Each row of the table belongs to one of 9 crystals that contain gold and gives formation energy and mean nearest-neighbour distance, calculated with PBE in SIESTA 5.4.2.

```
crystal            formation energy (eV/atom)  mean nearest-neighbour distance (Å)
LaAuO2 (P6_3/mmc)                     -2.1999                                 2.14
K2NaAu3Sb2 (R-3m)                     -0.3524                                 3.05
LiAu2Pt (P2/m)                        -0.2610                                 2.79
Cu3AuCl4 (I4/mmm)                     -0.1529                                 2.56
In3Au5O4 (C2/m)                       -0.1448                                 2.14
In4CuAu (I422)                        -0.0592                                 2.88
AgAu (R-3m)                           -0.0257                                 2.94
V4Au5 (I4/mmm)                         0.0251                                 2.65
CoAuSn2 (R3)                           0.0355                                 2.63
```

No clear link between the mean nearest-neighbour distance and the formation energy can be seen here.